Calculated values of volume per atom and density for 19 crystals of space group P6_3/mmc follow. Method: revPBE, program: VASP. The mean atomic mass is not a calculated result. It follows from the formula.

```
crystal  volume per atom (Å³)  density (g/cm³)  mean atomic mass (u)
Pt                       15.9             20.4                 195.1
Re2C                     11.8             18.1                 128.1
Ta                       19.0             15.8                 180.9
Rh                       14.3             12.0                 102.9
Pd                       15.7             11.3                 106.4
Bi                       32.3             10.7                 209.0
Pb                       32.9             10.5                 207.2
Tl                       32.8             10.3                 204.4
Ag                       18.4              9.7                 107.9
Co                       10.5              9.3                  58.9
Nb                       18.9              8.2                  92.9
In                       28.4              6.7                 114.8
As                       19.6              6.3                  74.9
La                       38.6              6.0                 138.9
Ti                       17.8              4.5                  47.9
Y                        33.5              4.4                  88.9
Be                        8.1              1.9                   9.0
Ca                       44.1              1.5                  40.1
Li                       20.9              0.6                   6.9
```

A higher mean atomic mass tends to go with a higher density in this set. Counterexample: Pb, mean atomic mass 207.2 u, density 10.5 g/cm³, against Re2C, mean atomic mass 128.1 u, density 18.1 g/cm³. The mean atomic mass is higher for Pb, the density lower. Pb has the heavier atoms but is the less dense of the two. Its atoms take up more room: 32.9 Å³ per atom against 11.8 Å³ for Re2C. Density is mean atomic mass over volume per atom, so the larger volume outweighs the extra mass. The density is highest for Pt at 20.4 g/cm³ and lowest for Li at 0.6 g/cm³.

Volumes from revPBE tend to come out slightly larger than measured ones, which makes the densities slightly too low.